# Mean nearest-neighbour distance and layer spacing for a set of sheets that contain niobium

For 10 sheets that contain niobium, we calculated the mean nearest-neighbour distance and layer spacing with PBE+D3(BJ) as implemented in GPAW 26.7.0.

```
crystal                     form  mean nearest-neighbour distance (Å)  layer spacing (Å)
NbWS4                   2 layers                                2.419               5.91
NbWO4                   2 layers                                2.035               4.96
NbTeS                   2 layers                                2.573               6.37
Nb3Br8                  2 layers                                2.621               6.46
TaNbSe2S2               2 layers                                2.508               6.20
NbGaSe2S2               2 layers                                2.437               5.88
NbAlAs2Br2              2 layers                                2.527               6.26
NbWSe4                  2 layers                                2.545               6.26
NbSbC2      parallel, Sb over Nb                                2.095               6.19
NbAlTe4                 2 layers                                2.742               6.51
```

Of all crystals listed, NbAlTe4 has the largest layer spacing (6.51 Å), while NbWO4 has the smallest layer spacing (4.96 Å). There is a tendency for the layer spacing to be larger where the mean nearest-neighbour distance is larger. NbGaSe2S2 and NbSbC2 run against this tendency. NbGaSe2S2 has the larger mean nearest-neighbour distance of the two (2.437 Å against 2.095 Å), yet its layer spacing is smaller (5.88 Å against 6.19 Å). For the 3 crystals that contain tungsten, the mean layer spacing is 5.71 Å. The remaining crystals average 6.27 Å.